Computed formation energy and lattice parameter a of crystals with the half-Heusler structure

The following table holds the formation energy and lattice parameter a of 17 crystals with the half-Heusler structure. Each value was obtained from a PBE calculation in GPAW.

```
crystal  formation energy (eV/atom)   a (Å)
TiSO                        -1.3593  5.5119
NiIrSi                       0.0215  5.5513
AlCuRu                       0.2711  5.7993
VNiSb                       -0.1268  5.8948
ZnAlPt                      -0.6053  5.9538
HfRuSi                      -0.3883  6.0456
InIrP                        0.0174  6.1045
LiHgP                       -0.3153  6.1715
CuAgSn                       0.0476  6.1979
GaInPt                      -0.4866  6.2578
AlInAu                      -0.2598  6.3685
LiMgCd                       0.0698  6.5010
LuPtSb                      -1.1451  6.5399
InIrBi                      -0.0409  6.5697
CePdBi                      -0.8291  6.8641
ScInSn                       0.0286  6.9247
SrICl                       -2.1003  7.6200
```

No clear trend links the formation energy to the lattice parameter a here. LuPtSb and InIrBi match closely in lattice parameter a, at 6.5399 Å and 6.5697 Å respectively. Their formation energies, -1.1451 eV/atom and -0.0409 eV/atom, do not.